Values of net spin moment per atom and volume per atom in crystals that contain nickel

Here we report calculated net spin moment per atom and volume per atom for 9 crystals that contain nickel. All values come from r2SCAN calculations run in VASP 6.6.1.

```json
[
  {"crystal": "KMgNiIO6 (P312)", "net moment per atom (μB)": 0.2, "volume per atom (Å³)": 15.0},
  {"crystal": "BaNiF4 (Cmc2_1)", "net moment per atom (μB)": 0.3, "volume per atom (Å³)": 14.5},
  {"crystal": "Co3Ni2Pt2 (I4/mmm)", "net moment per atom (μB)": 1.1, "volume per atom (Å³)": 12.2},
  {"crystal": "Mn2Ni9Pt (Cmmm)", "net moment per atom (μB)": 1.2, "volume per atom (Å³)": 11.5},
  {"crystal": "FeNi (CsCl type)", "net moment per atom (μB)": 1.9, "volume per atom (Å³)": 11.4},
  {"crystal": "FeCoNi (Pmm2)", "net moment per atom (μB)": 1.8, "volume per atom (Å³)": 11.1},
  {"crystal": "NiF2 (rutile)", "net moment per atom (μB)": 0.0, "volume per atom (Å³)": 11.0},
  {"crystal": "Li4NiRu3O8 (R-3m)", "net moment per atom (μB)": 0.4, "volume per atom (Å³)": 9.1},
  {"crystal": "CoNiB (Fmmm)", "net moment per atom (μB)": 0.5, "volume per atom (Å³)": 8.6}
]
```

Knowing the net spin moment per atom of a crystal in this set says little about its volume per atom.